## Lattice parameter b and volume per atom for a set of crystals of space group Pm that contain nitrogen

Calculations with PET-OMat-S+D3(BJ) in UPET 0.3.1 give the lattice parameter b and volume per atom of the 10 crystals of space group Pm that contain nitrogen listed here.

```
crystal,b (Å),volume per atom (Å³)
Nb3Al3N8,3.331,13.486
HfSi5N8,2.987,11.408
V3Al3N8,3.192,11.714
HfSi2Ge3N8,3.084,12.507
Si3Ge3N8,2.999,11.425
GeSn2N4,3.315,14.865
Zr2HfSi2GeN8,3.188,13.882
AlIn3N4,3.419,14.251
Ta3Al3N8,3.333,13.178
AlGa2BN4,3.022,9.718
```

The volume per atom generally follows the lattice parameter b. A larger lattice parameter b usually comes with a larger volume per atom, though not in every case. One counterexample is Ta3Al3N8, whose lattice parameter b of 3.333 Å is larger than that of GeSn2N4 (3.315 Å), although its volume per atom, 13.178 Å³, is smaller than the 14.865 Å³ of GeSn2N4. Replacing one element by the next member of its group sometimes raises and sometimes lowers the volume per atom, as the series V3Al3N8 11.714 Å³, Nb3Al3N8 13.486 Å³, Ta3Al3N8 13.178 Å³ shows. Some of the crystals considered here exist only on paper, and calculations like these do not show whether all of them can be made.